Crystals that contain zinc: calculated effective hole mass, effective electron mass and band gap

Calculated with PBEsol in VASP, the effective hole mass, effective electron mass and band gap of 7 crystals that contain zinc are collected in the table below.

```
crystal,structure,hole mass (mₑ),electron mass (mₑ),band gap (eV)
La2ZrZnO6,R-3,0.949,1.820,3.8
CaZnS2,Pmmn,0.468,0.475,2.1
Sc2ZnGeO6,P-6m2,0.890,0.411,0.3
ZnCdB4H16,Cmm2,0.888,0.406,3.6
Mg6ZnO7,I4/mmm,0.825,0.402,2.8
Cs2ZnSnI6,P4/m,0.252,0.363,0.5
Zn2Cd3HgTe6,P1,0.112,0.044,0.5
```

The largest effective electron mass in the table belongs to La2ZrZnO6 (1.820 mₑ), the smallest to Zn2Cd3HgTe6 (0.044 mₑ). By and large, effective electron mass increases along with effective hole mass across these crystals. Against the tendency, ZnCdB4H16 shows a larger effective hole mass than CaZnS2 (0.888 mₑ vs. 0.468 mₑ), while its effective electron mass is smaller (0.406 mₑ vs. 0.475 mₑ). Splitting the table, the 3 crystals that contain oxygen average 0.878 mₑ in effective electron mass, while the remaining ones average 0.322 mₑ.